The table below covers 6 crystals that contain tin. The Fermi velocity and formation energy in it were calculated with PBE, using VASP.

```
crystal	mean Fermi velocity (×10⁵ m/s)	formation energy (eV/atom)
LaAu2Sn (Heusler)	8.322	-0.7279
SnP (rock salt)	13.684	-0.0162
HgSnBi2 (R3m)	5.159	0.1159
CuAgSn (R3m)	9.417	0.1565
ZrGeSnC (Pmm2)	4.277	0.2967
Ni3Sn (R-3m)	1.856	0.3267
```

There's a tendency here in the other direction. Where the formation energy is higher, the Fermi velocity is usually lower. Against the trend, SnP has a higher formation energy than LaAu2Sn, -0.0162 eV/atom against -0.7279 eV/atom, and a Fermi velocity that is higher, 13.684 ×10⁵ m/s against 8.322 ×10⁵ m/s. For formation energy, the two ends are Ni3Sn at 0.3267 eV/atom and LaAu2Sn at -0.7279 eV/atom.